Listed below are the Young's modulus, basal-plane Drude plasma energy and elastic constant C44 of 12 crystals that contain niobium. None of the values is taken from experiment: each was calculated with PBEsol, with VASP used for the runs.

| crystal | structure | Young's modulus (GPa) | basal-plane Drude plasma energy (eV) | C44 (GPa) |
|---|---|---|---|---|
| NbC | WC type | 282 | 5.6 | 46 |
| Zr2Nb2CN | P4mm | 223 | 5.0 | 62 |
| NbSiAs | P4/nmm | 253 | 2.1 | 75 |
| Nb2CuRu | P4/mmm | 149 | 5.5 | 75 |
| NbGa3 | I4/mmm | 237 | 2.2 | 88 |
| NbAl3 | I4/mmm | 260 | 1.6 | 110 |
| NbVC2 | P-6m2 | 383 | 4.7 | 122 |
| NbNi3 | I4/mmm | 263 | 4.6 | 127 |
| TaNbC2 | P-3m1 | 427 | 4.4 | 140 |
| Nb2AsP | P-6m2 | 287 | 1.7 | 191 |
| Ti2NbCN2 | P3m1 | 481 | 6.3 | 221 |
| NbPtRu2 | P4/mmm | 437 | 6.3 | 228 |

If the crystals are compared pairwise, the one with the higher Young's modulus mostly also has the higher elastic constant C44. An exception to this is found in NbC and NbGa3. The Young's modulus of NbC is higher (282 GPa against 237 GPa), yet its elastic constant C44 is lower, at 46 GPa compared with 88 GPa. The crystals NbC and Nb2AsP have nearly the same Young's modulus (282 GPa and 287 GPa), yet their values of elastic constant C44 differ clearly: 46 GPa against 191 GPa.